Table of minimum direct gap, mean nearest-neighbour distance, formation energy and density: crystals of four elements

Calculated with r2SCAN in VASP, the minimum direct gap, mean nearest-neighbour distance, formation energy and density of 9 crystals of four elements are collected in the table below.

```json
[
  {"crystal": "ZrTiPb2O6", "structure": "R3m", "minimum direct gap (eV)": 3.158, "mean nearest-neighbour distance (Å)": 2.061, "formation energy (eV/atom)": -2.664, "density (g/cm³)": 7.970},
  {"crystal": "SrTi3Pb2O9", "structure": "Amm2", "minimum direct gap (eV)": 2.699, "mean nearest-neighbour distance (Å)": 2.016, "formation energy (eV/atom)": -2.882, "density (g/cm³)": 7.076},
  {"crystal": "BaTi2PbO6", "structure": "Pmm2", "minimum direct gap (eV)": 2.590, "mean nearest-neighbour distance (Å)": 2.045, "formation energy (eV/atom)": -2.998, "density (g/cm³)": 6.880},
  {"crystal": "YScIn2N4", "structure": "P2/m", "minimum direct gap (eV)": 2.515, "mean nearest-neighbour distance (Å)": 2.320, "formation energy (eV/atom)": -1.008, "density (g/cm³)": 6.770},
  {"crystal": "Mg6TeSe3S2", "structure": "Pm", "minimum direct gap (eV)": 2.378, "mean nearest-neighbour distance (Å)": 2.517, "formation energy (eV/atom)": -1.436, "density (g/cm³)": 3.055},
  {"crystal": "CdPbSeS", "structure": "Pmm2", "minimum direct gap (eV)": 1.635, "mean nearest-neighbour distance (Å)": 2.670, "formation energy (eV/atom)": -0.563, "density (g/cm³)": 5.567},
  {"crystal": "AgSnBO4", "structure": "I-4", "minimum direct gap (eV)": 1.504, "mean nearest-neighbour distance (Å)": 1.670, "formation energy (eV/atom)": -1.609, "density (g/cm³)": 5.339},
  {"crystal": "GaInCdSe4", "structure": "P222", "minimum direct gap (eV)": 1.329, "mean nearest-neighbour distance (Å)": 2.490, "formation energy (eV/atom)": -0.727, "density (g/cm³)": 5.243},
  {"crystal": "GaIn2B2P5", "structure": "R3m", "minimum direct gap (eV)": 0.200, "mean nearest-neighbour distance (Å)": 2.174, "formation energy (eV/atom)": -0.041, "density (g/cm³)": 4.212}
]
```

Crystals with a higher formation energy mostly have a smaller minimum direct gap. Compare ZrTiPb2O6 with BaTi2PbO6: the formation energy is -2.664 eV/atom against -2.998 eV/atom, while the minimum direct gap is 3.158 eV against 2.590 eV, so ZrTiPb2O6 has the larger minimum direct gap despite the higher formation energy. Split by whether they contain titanium, the crystals differ in mean formation energy: -2.848 eV/atom for those 3, -0.897 eV/atom for the others. GaIn2B2P5 has the highest formation energy, -0.041 eV/atom, while BaTi2PbO6 has the lowest, -2.998 eV/atom.